# Table of Fermi velocity and elastic constant C11 for crystals of two elements

Using VASP with PBE, the Fermi velocity and elastic constant C11 were computed for 8 crystals of two elements. The table below summarises the results.

| crystal | structure | mean Fermi velocity (×10⁵ m/s) | C11 (GPa) |
|---|---|---|---|
| Ag3Hg | Cu3Au type | 11.7 | 97.5 |
| AlCu3 | Fm-3m | 11.7 | 135.0 |
| YO | rock salt | 8.4 | 301.3 |
| TiW2 | I4/mmm | 4.2 | 329.8 |
| CuIr | P4/mmm | 3.3 | 354.2 |
| TaMo | CsCl type | 7.5 | 379.4 |
| Co2Rh | CdI2 type | 3.2 | 396.9 |
| NbP | rock salt | 6.7 | 402.1 |

The highest elastic constant C11 in the table was that of NbP (402.1 GPa), and the lowest was that of Ag3Hg (97.5 GPa). The table showed a tendency for the elastic constant C11 to be lower in crystals where the Fermi velocity was higher. One exception was TaMo, whose Fermi velocity of 7.5 ×10⁵ m/s was higher than the 4.2 ×10⁵ m/s of TiW2, while its elastic constant C11, 379.4 GPa, was higher than that of TiW2, 329.8 GPa.